Results of a calculation of Poisson's ratio, Young's modulus, longitudinal speed of sound and transverse speed of sound for crystals of space group Cm

The table below lists the Poisson's ratio, Young's modulus, longitudinal speed of sound and transverse speed of sound of 9 crystals of space group Cm, all of which were calculated with PET-OMat-S in UPET.

```
crystal      Poisson's ratio  Young's modulus (GPa)  longitudinal speed of sound (km/s)  transverse speed of sound (km/s)
Cu4AgRh                0.378                  106.0                                 4.5                               2.0
Cd4TeSeS2              0.348                   40.9                                 3.6                               1.7
Zn4Pb4SeS7             0.334                   43.1                                 3.3                               1.7
Zn4TeSe2S              0.294                   65.8                                 4.2                               2.3
SnPb5Se3S3             0.287                   53.6                                 3.1                               1.7
GaIn2N3                0.282                  172.7                                 5.8                               3.2
GaIn2SbAs2             0.268                   64.5                                 3.9                               2.2
Ga4In2As3P3            0.251                   91.4                                 4.8                               2.8
Al4Ga4SbN7             0.238                  174.3                                 6.5                               3.8
```

- At the upper end of the Poisson's ratio values stands Cu4AgRh with 0.378, and at the lower end stands Al4Ga4SbN7 with 0.238.
- The Poisson's ratio and the transverse speed of sound broadly move in opposite directions, so that crystals whose Poisson's ratio is higher usually have a lower transverse speed of sound.
- An exception to the trend appears when Cu4AgRh is compared with Zn4Pb4SeS7. The Poisson's ratio of Cu4AgRh, 0.378, is higher than that of Zn4Pb4SeS7, 0.334, and still its transverse speed of sound is higher, 2.0 km/s against 1.7 km/s.
- The comparison of SnPb5Se3S3 with GaIn2N3 shows that a similar Poisson's ratio (0.287 and 0.282) can go along with a distinctly different transverse speed of sound (1.7 km/s and 3.2 km/s).